### Computed electron affinity and band gap for sheets that contain platinum

In this table, 6 sheets that contain platinum appear with their electron affinity and band gap. None of the numbers were measured. All were calculated with r2SCAN+rVV10 in VASP.

| crystal | form | electron affinity (eV) | band gap (eV) |
|---|---|---|---|
| Pt2SnS6 | single layer | 4.5 | 2.25 |
| PtO2 | single layer | 5.3 | 2.03 |
| PtSnSe2S2 | 3 layers | 4.9 | 1.18 |
| PtSnSe4 | single layer | 4.7 | 1.02 |
| PtSe2 | parallel, Se over a deeper Se | 4.7 | 0.68 |
| PtTeSe | single layer | 4.9 | 0.65 |

Knowing the band gap of a crystal here says little about its electron affinity. The largest electron affinity in the table belongs to PtO2, at 5.3 eV, and the smallest to Pt2SnS6, at 4.5 eV. Of the entries, 3 contain tin. Their mean electron affinity is 4.7 eV, while the remaining crystals average 5.0 eV.